# Table of mean nearest-neighbour distance, band gap, density of states near the Fermi level and surface energy for films with (001) faces

For each of 13 films with (001) faces, the following table gives the mean nearest-neighbour distance, band gap, density of states near the Fermi level and surface energy as calculated with r2SCAN in VASP 6.6.1.

| crystal | crystal structure | film | mean nearest-neighbour distance (Å) | band gap (eV) | DOS within 0.2 eV of the Fermi level (states/eV per atom) | surface energy (J/m²) |
|---|---|---|---|---|---|---|
| LuBi(001) | rock salt | 15.3 Å | 3.0593 | 0.0 | 0.082 | 0.5 |
| W3Mo2(001) | C2/m | 14.9 Å | 2.6754 | 0.0 | 0.591 | 3.6 |
| RuO2(001) | rutile | 7.7 Å | 1.8854 | 0.0 | 0.482 | 2.1 |
| WP(001) | Pnma | 9.3 Å | 2.4456 | 0.0 | 0.521 | 2.3 |
| Ti2Cu(001) | I4/mmm | 5.3 Å | 2.6354 | 0.0 | 2.572 | 2.8 |
| Zn2C(001) | P4_2/mnm | 6.6 Å | 1.9528 | 0.0 | 0.196 | 1.4 |
| AlMoB(001) | Cmcm | 6.2 Å | 2.1568 | 0.0 | 0.656 | 2.9 |
| NiGe(001) | Pnma | 5.7 Å | 2.3235 | 0.0 | 0.508 | 1.5 |
| IrW(001) | Pmma | 4.8 Å | 2.6612 | 0.0 | 0.897 | 2.6 |
| CsO2(001) | I4/mmm | 7.1 Å | 1.8534 | 0.0 | 2.395 | 0.1 |
| HfN(001) | rock salt | 11.2 Å | 2.2123 | 0.0 | 0.277 | 1.6 |
| CaBi2(001) | Cmcm | 4.5 Å | 3.0774 | 0.0 | 0.844 | 0.5 |
| HfGe2(001) | Cmcm | 5.6 Å | 2.6279 | 0.0 | 0.487 | 1.4 |

The smallest mean nearest-neighbour distance is found for CsO2(001) (1.8534 Å), the largest mean nearest-neighbour distance for CaBi2(001) (3.0774 Å). Comparing the mean nearest-neighbour distance with the density of states near the Fermi level across the table reveals no systematic trend.